**Computed distance to the site's neighbours, change in volume per atom and maximum gap near the Fermi level for boron-doped crystals**

For 12 boron-doped crystals, the distance to the site's neighbours, change in volume per atom and maximum gap near the Fermi level were calculated with r2SCAN using VASP and are given below.

| crystal | crystal structure | defect | mean distance to neighbours (Å) | change in volume (%) | max. gap near the Fermi level (eV) |
|---|---|---|---|---|---|
| SiGe5 | P3m1 | B-doped, cell of 36 atoms | 2.150 | −2.3 | 0.247 |
| Si5Ge6Sn | P3m1 | B-doped, cell of 48 atoms | 2.180 | −1.8 | 0.311 |
| Si2GeSn | R3m | B-doped, cell of 28 atoms | 2.231 | −3.0 | 0.337 |
| SiGe | zinc blende | B-doped, cell of 32 atoms | 2.133 | −2.6 | 0.713 |
| HfSiC2 | R3m | B-doped, cell of 28 atoms | 1.839 | −1.9 | 1.247 |
| Si4SnC5 | Cm | B-doped, cell of 30 atoms | 2.008 | 1.4 | 1.328 |
| Si3Ge3N8 | Imm2 | B-doped, cell of 28 atoms | 2.004 | −1.1 | 1.950 |
| SiGe5C6 | P31m | B-doped, cell of 36 atoms | 1.997 | 1.0 | 2.480 |
| AlAgSiO4 | I-4 | B-doped, cell of 35 atoms | 1.478 | −3.7 | 2.566 |
| Si2GeSnO8 | P1 | B-doped, cell of 24 atoms | 1.459 | −7.4 | 2.867 |
| C | diamond | B-doped, cell of 54 atoms | 1.582 | 0.6 | 4.101 |
| Na2MgC2O6 | R-3 | B-doped, cell of 44 atoms | 1.355 | 0.8 | 4.865 |

The maximum gap near the Fermi level and the distance to the site's neighbours tend to run in opposite directions: a larger maximum gap near the Fermi level usually comes with a smaller distance to the site's neighbours. B-doped Si2GeSn does not follow this tendency: its maximum gap near the Fermi level is larger than that of B-doped SiGe5 (0.337 eV compared with 0.247 eV), yet its distance to the site's neighbours is larger (2.231 Å compared with 2.150 Å). The 3 crystals that contain oxygen have a mean maximum gap near the Fermi level of 3.433 eV. For the others, the mean is 1.413 eV. In this set, B-doped SiGe5 has the smallest maximum gap near the Fermi level, 0.247 eV, and B-doped Na2MgC2O6 the largest, 4.865 eV.